**Band gap and electron affinity of films that contain oxygen**

For each of 10 films that contain oxygen, the table shows the band gap and electron affinity. These figures were computed with PBE, using Quantum ESPRESSO.

| crystal | crystal structure | film | band gap (eV) | electron affinity (eV) |
|---|---|---|---|---|
| VCrO4(110) | Cmcm | 13.9 Å | 0.254 | 4.72 |
| HfSiO4(110) | F-43m | 8.8 Å | 0.695 | 5.19 |
| Mg2ZnO3(010) | C2/m | 9.1 Å | 1.527 | 3.64 |
| Ga2O3(10-11) | R-3c | 6.3 Å | 2.428 | 5.16 |
| MgV2O6(010) | C2/m | 3.5 Å | 2.438 | 4.91 |
| La2LuYO6(010) | Cm | 5.7 Å | 2.601 | 1.43 |
| AlGaO3(10-11) | R-3 | 8.1 Å | 2.625 | 4.59 |
| MgSiO3(10-11) | R-3 | 8.0 Å | 3.133 | 2.36 |
| YNbO4(110) | C2/c | 9.6 Å | 3.503 | 1.94 |
| Lu2Si2O7(110) | C2/m | 10.6 Å | 4.222 | 2.42 |

The band gap is largest for Lu2Si2O7(110), at 4.222 eV, and smallest for VCrO4(110), at 0.254 eV. Crystals with a larger band gap tend to have a smaller electron affinity. Compare Lu2Si2O7(110) with La2LuYO6(010). With 4.222 eV against 2.601 eV, Lu2Si2O7(110) has the larger band gap. Its electron affinity, however, is larger, at 2.42 eV against 1.43 eV. The band gap of La2LuYO6(010) is 2.601 eV, close to the 2.625 eV of AlGaO3(10-11). The electron affinity, however, is 1.43 eV for La2LuYO6(010) and 4.59 eV for AlGaO3(10-11).